## The distance to the site's neighbours and change in volume per atom of point defects in crystals that contain sulfur

Using PET-OMat-S calculations run in UPET, the distance to the site's neighbours and change in volume per atom were determined for 13 point defects in crystals that contain sulfur. The results are shown below.

| crystal | crystal structure | defect | mean distance to neighbours (Å) | change in volume (%) |
|---|---|---|---|---|
| Al2HgS4 | P-42m | 12.5% Cl | 2.6680 | 8.01 |
| GaCuS2 | Cm | 25% Mg, −1% biaxial strain in the (10-10) plane | 2.4434 | 4.26 |
| SnPb4Te2S3 | Fmm2 | Br-doped, cell of 30 atoms | 3.2793 | 2.57 |
| Sn4Se3S5 | Cm | 12.5% Bi | 2.8191 | 2.26 |
| AlTlS2 | P6_3/mmc | In-doped, cell of 32 atoms | 2.6059 | 2.20 |
| ZnCu2SiS4 | Pmn2_1 | Cd-doped, cell of 32 atoms | 2.5479 | 1.61 |
| MgS | wurtzite | 6.25% As | 2.5386 | 1.49 |
| Sn3Pb3Se5S | P3m1 | Bi-doped, cell of 48 atoms | 2.9604 | 0.46 |
| Zn3HgS4 | P-4m2 | P-doped, +1.2% biaxial strain in the (001) plane, cell of 32 atoms | 2.3007 | 0.21 |
| SnSO | P2_13 | Zr-doped, cell of 24 atoms | 2.0833 | -0.26 |
| Ga2GeS | I-42d | Si-doped, cell of 32 atoms | 2.4089 | -0.49 |
| Mg8TeSeS6 | Cm | 12.5% Al | 2.3832 | -0.88 |
| Cr2S3 | R-3 | P-doped, cell of 30 atoms | 2.3683 | -0.89 |

At 3.2793 Å, the distance to the site's neighbours of Br-doped SnPb4Te2S3 is largest among these crystals, and at 2.0833 Å, that of Zr-doped SnSO is smallest. Sorting the crystals by change in volume per atom reveals a general tendency for the distance to the site's neighbours to be larger where the change in volume per atom is larger. Comparing GaCuS2 with 25% Mg with Bi-doped Sn3Pb3Se5S shows a departure from the tendency: GaCuS2 with 25% Mg has the larger change in volume per atom (4.26 % versus 0.46 %) but the smaller distance to the site's neighbours (2.4434 Å versus 2.9604 Å). The 4 crystals that contain tin have a mean distance to the site's neighbours of 2.7855 Å, while the mean for the remaining crystals is 2.4739 Å.